Calculated mean nearest-neighbour distance and band gap of crystals that contain selenium

The table below gives calculated mean nearest-neighbour distance and band gap for 18 crystals that contain selenium, obtained with r2SCAN+D3(BJ) as implemented in the unnamed code. Mean atomic masses are included for reference and are derived from the formulae, not from the calculations.

| crystal | mean atomic mass (u) | mean nearest-neighbour distance (Å) | band gap (eV) |
|---|---|---|---|
| Bi4Te5Se (R3m) | 155 | 3.05 | 0.710 |
| ZnHg4Te4Se (R3m) | 146 | 2.72 | 0.000 |
| Bi2Se3 (R-3m) | 131 | 2.89 | 0.644 |
| WTeSe (P-6m2) | 130 | 2.63 | 0.617 |
| ZnHgTeSe (R3m) | 118 | 2.54 | 0.151 |
| WMo2Te3Se3 (Cm) | 111 | 2.59 | 0.889 |
| Al3Tl3TeSe5 (Cm) | 101 | 2.50 | 1.160 |
| ReSeS (P-6m2) | 99 | 2.45 | 0.000 |
| TaMoSe4 (P-6m2) | 99 | 2.56 | 0.000 |
| Zr3HfSe8 (P-4m2) | 90 | 2.67 | 0.713 |
| ZrHf2WSe3S5 (Pm) | 86 | 2.53 | 0.000 |
| Sn3Se4S2 (C2/m) | 82 | 2.63 | 1.167 |
| ZrHf2Se2S4 (Cm) | 82 | 2.57 | 1.021 |
| GaSe (P6_3/mmc) | 74 | 2.44 | 1.498 |
| GaSe (P-6m2) | 74 | 2.44 | 1.463 |
| GaInSeS (P-6m2) | 74 | 2.48 | 1.222 |
| Se2C (C222_1) | 57 | 1.99 | 0.975 |
| H6SeC8 (P2_1) | 12 | 1.21 | 2.607 |

As a rule, though not without exception, a higher mean atomic mass is accompanied by a larger mean nearest-neighbour distance in this set. Al3Tl3TeSe5 and Sn3Se4S2 go against this tendency. The mean atomic mass of Al3Tl3TeSe5 is higher (101 u compared with 82 u), but its mean nearest-neighbour distance, at 2.50 Å, is smaller than the 2.63 Å of Sn3Se4S2.